# Table of density, shear modulus and elastic constant C12 for crystals that contain oxygen

Calculated values of the density, shear modulus and elastic constant C12 for 7 crystals that contain oxygen are collected in the table. The calculations used HSE06 in the unnamed code.

| crystal | density (g/cm³) | shear modulus (GPa) | C12 (GPa) |
|---|---|---|---|
| SiO2 (I-42d) | 2.2 | 32.5 | -44.7 |
| Y3AlO (Pm-3m) | 4.9 | 53.4 | 54.4 |
| LaAgO2 (R-3m) | 6.0 | 26.5 | 61.7 |
| Sr2ZrPdO6 (Fm-3m) | 6.1 | 99.9 | 83.3 |
| La3GaO (Pm-3m) | 6.7 | 42.3 | 39.5 |
| AlGaAg2O4 (R-3m) | 6.8 | 55.1 | 90.8 |
| Ba2AlRuO6 (Fm-3m) | 6.8 | 102.3 | 132.6 |

The density of La3GaO (6.7 g/cm³) is close to that of Ba2AlRuO6 (6.8 g/cm³). Their elastic constant C12, however, differs clearly: 39.5 GPa for La3GaO, 132.6 GPa for Ba2AlRuO6. On the whole, the elastic constant C12 is higher where the density is higher. Against this tendency, La3GaO has a higher density than LaAgO2 (6.7 g/cm³ against 6.0 g/cm³) and still a lower elastic constant C12 (39.5 GPa against 61.7 GPa).